### Table of band gaps for crystals of two elements

Here we collect the band gaps of 8 crystals of two elements. The values come from calculations with G0W0@PBEsol, run in VASP. A separate relaxation with r2SCAN gave the crystal structures used here. The formula alone gives the mean atomic mass. No calculation is needed for it.

```
crystal     structure  mean atomic mass (u)  band gap (eV)
NiSi2        fluorite                 38.29          0.000
Ca2Pb    antifluorite                 95.79          1.163
NaS          P6_3/mmc                 27.52          2.811
GeC            P6_3mc                 42.32          2.855
PtP2             Pa-3                 85.68          1.674
CuP2           P2_1/c                 41.83          1.225
MgSe        NiAs type                 51.64          3.552
K3Sb         P6_3/mmc                 59.76          0.750
```

The band gap is largest for MgSe, at 3.552 eV. It is smallest for NiSi2, at 0.000 eV. The mean atomic mass and the band gap show no clear relation in this table.